For 11 crystals of space group Cm, the volume per atom, minimum optical phonon frequency and maximum zone-centre phonon frequency without LO shift were calculated in MACE with MACE-MPA-0, and the table collects the results.

| crystal | volume per atom (Å³) | min. optical phonon at Γ (cm⁻¹) | max. phonon at Γ, no LO shift (cm⁻¹) |
|---|---|---|---|
| TiTaNb5N7 | 10.8 | 46.3 | 546 |
| TiNbVO6 | 12.2 | -74.9 | 730 |
| Mg3Zn2SnO6 | 13.4 | 57.1 | 545 |
| Al3In2As4P | 25.0 | 54.3 | 404 |
| Ge2Bi2Se5 | 28.9 | -85.7 | 180 |
| TaNbWAsP2 | 15.6 | 78.5 | 309 |
| In3Au2PdSn6 | 26.4 | 17.2 | 148 |
| Na3Li2Ag3Se4 | 24.2 | 26.5 | 249 |
| Ta5VN3 | 13.1 | 91.9 | 557 |
| Si5SnPbC5 | 15.3 | 47.4 | 773 |
| Cd2Hg3Te3Se2 | 34.3 | 24.3 | 159 |

Cd2Hg3Te3Se2 had the largest volume per atom, 34.3 Å³, and TiTaNb5N7 the smallest, 10.8 Å³. Crystals with a larger volume per atom mostly had a lower maximum zone-centre phonon frequency without LO shift. Si5SnPbC5 and TiTaNb5N7 went against this. Si5SnPbC5 had the larger volume per atom, 15.3 Å³ against 10.8 Å³, but its maximum zone-centre phonon frequency without LO shift, 773 cm⁻¹, was higher than the 546 cm⁻¹ of TiTaNb5N7. The volume per atom of TaNbWAsP2 (15.6 Å³) was close to that of Si5SnPbC5 (15.3 Å³), yet their maximum zone-centre phonon frequency without LO shift differed clearly, 309 cm⁻¹ against 773 cm⁻¹. Across the table, the 3 crystals that contain selenium had a mean volume per atom of 29.1 Å³, and the others one of 16.5 Å³. Imaginary phonon frequencies were written as negative values in the table. Such a value indicated that the structure, in this form, was not stable.